Using UPET, we computed the lattice parameter a, elastic constant C12 and maximum zone-centre phonon frequency without LO shift of 6 crystals of the ReO3 type at the PET-OMAD-S level. The results are listed in the table. Unlike the other columns, the mean atomic mass does not result from the calculations and is obtained from the formula alone.

| crystal | a (Å) | C12 (GPa) | max. phonon at Γ, no LO shift (cm⁻¹) | mean atomic mass (u) |
|---|---|---|---|---|
| OsO3 | 3.7280 | 40 | 722.8 | 59.6 |
| ReO3 | 3.7480 | 49 | 710.5 | 58.6 |
| WO3 | 3.8058 | 44 | 582.0 | 58.0 |
| MoO3 | 3.7910 | 45 | 547.4 | 36.0 |
| WS3 | 4.6402 | 37 | 393.6 | 70.0 |
| WSe3 | 4.8850 | 33 | 250.5 | 105.2 |

For the majority of entries, a crystal whose elastic constant C12 is higher than that of another has a lower mean atomic mass. For ReO3 and WO3 the trend is reversed: ReO3 has the higher elastic constant C12 of the two (49 GPa against 44 GPa), while its mean atomic mass is higher (58.6 u against 58.0 u).